# Results for crystals that contain ruthenium: volume per atom, minimum optical phonon frequency and maximum zone-centre phonon frequency without LO shift

In the table that follows, 17 crystals that contain ruthenium are listed together with their volume per atom, minimum optical phonon frequency and maximum zone-centre phonon frequency without LO shift. These values were not measured but calculated, with PET-OMat-S in UPET.

```
crystal	structure	volume per atom (Å³)	min. optical phonon at Γ (cm⁻¹)	max. phonon at Γ, no LO shift (cm⁻¹)
Ti4Pt3RuSi8	Pm	15.640	59.95	436
Al7Co2Cu3Ru2	P4mm	12.906	60.42	382
Al6Ni3PtRu2	P4/mmm	13.049	60.05	397
Y2FeRuSi2	P-4m2	18.522	121.62	384
AlRhRuMo	P4mm	14.162	131.80	330
TiNi3Ru3W	Pmm2	13.103	114.51	246
CuAgIrRu	P4mm	14.561	85.74	237
LaRu2BiO6	R32	12.425	-148.07	545
Ru3W	Pmmm	14.415	79.96	197
PtRu3Si3Ge	Pm	14.327	93.87	406
NbV2RuO8	C2/m	10.937	-187.41	688
Al5NiRu	R3m	14.686	55.17	358
RbRu2O6	Fd-3m	14.565	24.45	622
NiPd2RuSi2	P3m1	13.498	87.05	356
TiCoRuMo	Pmmm	14.023	81.68	286
ThRu2Sn2	I4/mmm	21.856	23.31	252
Cu3Ru	C2/m	12.492	105.66	247
```

No clear relation between the maximum zone-centre phonon frequency without LO shift and the volume per atom appeared in this table. For Al7Co2Cu3Ru2 and Y2FeRuSi2, the maximum zone-centre phonon frequency without LO shift was almost the same (382 cm⁻¹ and 384 cm⁻¹), while the volume per atom was not (12.906 Å³ and 18.522 Å³). Some frequencies in the table carried a minus sign. These denoted imaginary modes, which indicated that the structure could not remain stable in this form.